### Calculated lattice parameter a and lattice parameter b of crystals of space group P2/m that contain tellurium

Here we look at 9 crystals of space group P2/m that contain tellurium. Their lattice parameter a and lattice parameter b were calculated in the unnamed code with PBEsol, and the table below shows the results.

| crystal | a (Å) | b (Å) |
|---|---|---|
| MgSnPb2Te4 | 7.6588 | 4.44 |
| Pb4Te2SeS | 7.6127 | 4.40 |
| Sn4Te2SeS | 7.3991 | 4.30 |
| ZnSnPb2Te4 | 7.5547 | 4.38 |
| TiCoTe4 | 6.1985 | 3.70 |
| Zn4Te2SeS | 6.5472 | 3.78 |
| TiNiTe4 | 5.8279 | 3.76 |
| CrMoTe2C2 | 5.4261 | 3.13 |
| Ge4Te2SeS | 6.9310 | 4.02 |

As a rule, though not without exceptions, the crystals whose lattice parameter b is larger are also those whose lattice parameter a is larger. Not every pair follows the trend. Compare TiNiTe4 and TiCoTe4: the lattice parameter b is 3.76 Å for TiNiTe4 and 3.70 Å for TiCoTe4, while the lattice parameter a is 5.8279 Å and 6.1985 Å, so here the lattice parameter a is smaller for the crystal whose lattice parameter b is larger. Of all the crystals here, MgSnPb2Te4 has the largest lattice parameter a (7.6588 Å), while CrMoTe2C2 has the smallest (5.4261 Å).